# Volume per atom and density for a set of crystals that contain cadmium

The values below are calculated, not measured. They give the volume per atom and density of 14 crystals that contain cadmium, from MACE-MPA-0 runs in MACE. The mean atomic mass is not a calculated result. It follows from the formula.

```json
[
  {"crystal": "Mg2CdSeS2 (Cmc2_1)", "volume per atom (Å³)": 25.53, "density (g/cm³)": 3.3, "mean atomic mass (u)": 51},
  {"crystal": "Zn3CdS4 (P3m1)", "volume per atom (Å³)": 21.63, "density (g/cm³)": 4.2, "mean atomic mass (u)": 55},
  {"crystal": "ZnCd3S4 (Cm)", "volume per atom (Å³)": 24.65, "density (g/cm³)": 4.5, "mean atomic mass (u)": 66},
  {"crystal": "MgZnCd2Te4 (Cm)", "volume per atom (Å³)": 34.45, "density (g/cm³)": 5.0, "mean atomic mass (u)": 103},
  {"crystal": "MgZnCd2O4 (P3m1)", "volume per atom (Å³)": 14.58, "density (g/cm³)": 5.4, "mean atomic mass (u)": 47},
  {"crystal": "In2CdGeSb4 (I-42m)", "volume per atom (Å³)": 34.39, "density (g/cm³)": 5.4, "mean atomic mass (u)": 113},
  {"crystal": "CaCd2As2 (P-3m1)", "volume per atom (Å³)": 24.91, "density (g/cm³)": 5.5, "mean atomic mass (u)": 83},
  {"crystal": "CdSiO3 (R32)", "volume per atom (Å³)": 10.49, "density (g/cm³)": 6.0, "mean atomic mass (u)": 38},
  {"crystal": "ZnGa4CdO8 (C2/m)", "volume per atom (Å³)": 11.30, "density (g/cm³)": 6.1, "mean atomic mass (u)": 42},
  {"crystal": "Cd5Se3S2 (C2/m)", "volume per atom (Å³)": 22.61, "density (g/cm³)": 6.3, "mean atomic mass (u)": 86},
  {"crystal": "Cd3SiO (Imma)", "volume per atom (Å³)": 18.80, "density (g/cm³)": 6.7, "mean atomic mass (u)": 76},
  {"crystal": "Tl2CdGeTe4 (I-42m)", "volume per atom (Å³)": 33.94, "density (g/cm³)": 6.8, "mean atomic mass (u)": 138},
  {"crystal": "CdHg3Te2S2 (P4/mmm)", "volume per atom (Å³)": 25.89, "density (g/cm³)": 8.3, "mean atomic mass (u)": 129},
  {"crystal": "Cd7Pb (P4/mmm)", "volume per atom (Å³)": 24.26, "density (g/cm³)": 8.5, "mean atomic mass (u)": 124}
]
```

- MgZnCd2Te4 has the largest volume per atom in the table, 34.45 Å³. CdSiO3 has the smallest, 10.49 Å³.
- The volume per atom and the mean atomic mass tend to rise together. A larger volume per atom usually comes with a higher mean atomic mass.
- Among the departures from this tendency is Mg2CdSeS2. Its volume per atom of 25.53 Å³ exceeds the 22.61 Å³ of Cd5Se3S2, whereas its mean atomic mass (51 u) is lower than the 86 u found for Cd5Se3S2.
- Mg2CdSeS2 and CdHg3Te2S2 are close in volume per atom, with 25.53 Å³ and 25.89 Å³. In mean atomic mass they are far apart, at 51 u and 129 u.